Crystals of space group Pmm2: formation energy and volume per atom

Set: 18 crystals of space group Pmm2. Quantities: formation energy and volume per atom. Source: r2SCAN calculations in VASP.

```
crystal,formation energy (eV/atom),volume per atom (Å³)
YSc2AlN4,-1.78,11.65
Mo2AsP,-0.48,15.30
Al2Ni2Cu3Ag,-0.18,12.46
Ta3Nb3Al2,-0.19,17.40
RbYTeO,-2.01,33.66
ZrTiSi2,-0.52,16.50
Ga4BiAs3,-0.31,24.83
Zn4TeSe2S,-0.78,23.22
Al4Ni2IrRu,-0.82,12.61
TaPb2BiO6,-1.86,16.91
SiGe,0.01,21.41
AlIn5As2P4,-0.42,25.62
SiGe2Sn,0.09,24.94
Zn3Ag3Pb2,0.10,20.16
Nb3Al2Mo3,-0.25,16.20
Cr2TlBiO6,-1.64,12.94
TiNbN2,-1.47,10.32
InCuSeS,-0.60,22.84
```

The volume per atom is largest for RbYTeO and smallest for TiNbN2. The two values are 33.66 Å³ and 10.32 Å³. No clear trend links the formation energy to the volume per atom here.